## Calculated formation energy, volume per atom and density for crystals that contain selenium

The formation energy, volume per atom and density shown here for 12 crystals that contain selenium come from PBE+D3(BJ) calculations run in GPAW. Unlike the other columns, the mean atomic mass comes directly from the formula.

```
crystal,structure,formation energy (eV/atom),mean atomic mass (u),volume per atom (Å³),density (g/cm³)
Ga2In6Te3Se5,Pm,-0.3905,100.38,30.080,5.541
ZrHfSnSe6,P3m1,-1.0170,95.81,24.758,6.426
TiW3Te4Se4,Pmm2,-0.4117,118.81,22.295,8.849
Sn2SeS3,Pmc2_1,-0.5025,68.76,23.343,4.891
BiSe2,P6_3/mmc,-0.0594,122.31,26.778,7.584
Al2AsPSe4S4,P-4,-0.4326,50.33,25.316,3.301
TiSnSe3S,Cm,-0.7375,72.59,22.854,5.274
ZnHgSe2,P6_3mc,-0.3897,105.98,25.906,6.793
TiSn2Se5S,P3m1,-0.6190,79.13,23.464,5.600
W2Sn2Se7S,Pm,-0.3541,99.16,24.870,6.621
TaSe2,P6_3mc,-0.8148,112.96,20.987,8.938
WMo2Se3S3,Cm,-0.8257,78.76,18.546,7.052
```

The table shows a tendency for a larger volume per atom to go along with a higher formation energy. ZrHfSnSe6 and TiW3Te4Se4 go against this tendency. The volume per atom of ZrHfSnSe6 is larger (24.758 Å³ against 22.295 Å³), but its formation energy is lower (−1.0170 eV/atom against −0.4117 eV/atom). Close in volume per atom (24.758 Å³ and 24.870 Å³), ZrHfSnSe6 and W2Sn2Se7S are clearly apart in formation energy (−1.0170 eV/atom and −0.3541 eV/atom).